Calculated energy above the bulk and mean nearest-neighbour distance for sheets that contain molybdenum

For 8 sheets that contain molybdenum, we calculated the energy above the bulk and mean nearest-neighbour distance with CHGNet 0.3.0+D3(BJ), using the chgnet package. The results are given below.

| crystal | form | energy above the bulk (J/m²) | mean nearest-neighbour distance (Å) |
|---|---|---|---|
| WMo2S6 | single layer | 0.47 | 2.41 |
| WMoSe4 | single layer | 0.52 | 2.53 |
| MoSe2 | 2 layers | 0.55 | 2.53 |
| MoS2 | 2 layers | 0.47 | 2.41 |
| MoTeSe | 4 layers | 0.65 | 2.61 |
| Ta2Mo2O11 | 2 layers | 0.46 | 1.83 |
| MoSeS | 3 layers | 0.52 | 2.45 |
| WMoS4 | single layer | 0.48 | 2.41 |

A larger mean nearest-neighbour distance is, in most cases, accompanied by a higher energy above the bulk. Of the crystals in the table, MoTeSe has the largest mean nearest-neighbour distance (2.61 Å) and Ta2Mo2O11 the smallest mean nearest-neighbour distance (1.83 Å).